The table below lists the longitudinal speed of sound, formation energy and Young's modulus of 12 crystals of four elements, calculated with PET-OMat-S in UPET.

| crystal | structure | longitudinal speed of sound (km/s) | formation energy (eV/atom) | Young's modulus (GPa) |
|---|---|---|---|---|
| Hf3TaSiGe | Ama2 | 4.8 | −0.618 | 241.99 |
| Ni3PdIr2Si3 | Amm2 | 5.3 | −0.563 | 206.18 |
| SrMgZnN2 | P2/c | 6.4 | −0.535 | 171.51 |
| CrWMoC2 | R3m | 5.9 | 0.027 | 214.42 |
| HfCrAlC | P6_3mc | 5.9 | −0.396 | 251.99 |
| Al4In2As3P3 | P3m1 | 5.4 | −0.402 | 87.75 |
| Mg2SiGeN4 | P2_1 | 8.7 | −0.926 | 238.43 |
| AlGaInP3 | P3m1 | 5.8 | −0.393 | 100.20 |
| Y2AlGaP4 | Cm | 4.3 | −0.677 | 31.44 |
| Ti2NbMoSi4 | Pmm2 | 6.3 | −0.377 | 139.21 |
| Li2Ga2TeSe3 | Fmm2 | 3.7 | −0.818 | 44.49 |
| Al3GaSb3As | R3m | 4.6 | −0.202 | 75.20 |

We see no consistent pattern linking longitudinal speed of sound to formation energy among these crystals. Mg2SiGeN4 and CrWMoC2 mark the lower and upper limits of the formation energy, with −0.926 eV/atom and 0.027 eV/atom respectively.